Calculations with LDA in GPAW give the densities of states near the Fermi level of 7 crystals of space group R3m that contain tin, collected in the table. Prior relaxation of the structures used PBE. Mean atomic masses follow from the composition and are not outputs of the calculations.

| crystal | mean atomic mass (u) | DOS within 0.2 eV of the Fermi level (states/eV per atom) |
|---|---|---|
| Hg3Pt2Sn | 185 | 0.457 |
| In3Pt2Sn | 142 | 0.401 |
| CdSnTeSe | 109 | 0.173 |
| Li2MgGe2Sn | 50 | 0.167 |
| Ge3Sn | 84 | 0.094 |
| SiGe2Sn | 73 | 0.068 |
| GeSnC2 | 54 | 0.064 |

- Crystals with a higher density of states near the Fermi level tend to have a higher mean atomic mass as well.
- The trend does not hold for Li2MgGe2Sn and SiGe2Sn. Although the density of states near the Fermi level of Li2MgGe2Sn is higher (0.167 states/eV per atom versus 0.068 states/eV per atom), its mean atomic mass, 50 u, is lower than that of SiGe2Sn, 73 u.
- For the 4 crystals that contain germanium, the density of states near the Fermi level averages 0.098 states/eV per atom, compared with 0.344 states/eV per atom for the rest.
- Among these crystals, the density of states near the Fermi level of Hg3Pt2Sn is highest, at 0.457 states/eV per atom. That of GeSnC2 is lowest, at 0.064 states/eV per atom.